Using UPET 0.3.1 at the PET-OMat-S level, we obtain the bulk modulus, shear modulus, elastic constant C44 and volume per atom of 9 crystals of the ReO3 type, listed in the table.

```
crystal	bulk modulus (GPa)	shear modulus (GPa)	C44 (GPa)	volume per atom (Å³)
YBr3	29.00	13.92	6.80	43.545
YH3	36.57	15.21	5.15	19.301
YCl3	35.94	16.58	7.26	36.810
YF3	71.69	28.18	9.44	20.920
Cu3N	122.62	38.56	17.50	13.845
MoO3	192.81	113.44	66.66	13.879
OsO3	226.39	120.17	69.38	13.421
ReO3	233.69	120.28	65.61	13.616
WO3	219.62	125.22	68.33	14.347
```

YBr3 has the largest volume per atom in the table (43.545 Å³), and OsO3 has the smallest volume per atom (13.421 Å³). The table shows a tendency for the bulk modulus to decrease as the volume per atom increases. WO3 departs from this tendency. Its volume per atom is larger than that of Cu3N (14.347 Å³ against 13.845 Å³), but its bulk modulus is higher (219.62 GPa against 122.62 GPa). Close values of the volume per atom (13.845 Å³ for Cu3N, 13.616 Å³ for ReO3) do not bring close values of the bulk modulus, which are 122.62 GPa and 233.69 GPa.